**Crystals that contain arsenic compared by band gaps**

The following values of the band gaps refer to 7 crystals that contain arsenic and were obtained from revPBE calculations performed with GPAW 26.7.0. All structures used here were previously relaxed with LDA. The column giving the mean atomic mass follows from the formula and therefore carries no computational uncertainty.

| crystal | structure | band gap (eV) | mean atomic mass (u) |
|---|---|---|---|
| B3SbAs2 | Imm2 | 0.825 | 50.7 |
| K5AuAsP | P6_3mc | 0.786 | 62.3 |
| Al2InAs3 | I-4m2 | 1.321 | 65.6 |
| Zr4As5P3 | Pm | 0.000 | 69.4 |
| In3AsP2 | Imm2 | 0.529 | 80.2 |
| Al2BiAs | R3m | 0.000 | 84.5 |
| TaNbAsP | Imm2 | 0.000 | 94.9 |

Crystals with a higher mean atomic mass tend, on the whole, to have a smaller band gap. The tendency does not hold for Al2InAs3 and B3SbAs2. With a mean atomic mass of 65.6 u, Al2InAs3 exceeds B3SbAs2 (50.7 u) in this respect, but its band gap of 1.321 eV is larger than that of B3SbAs2, which is 0.825 eV.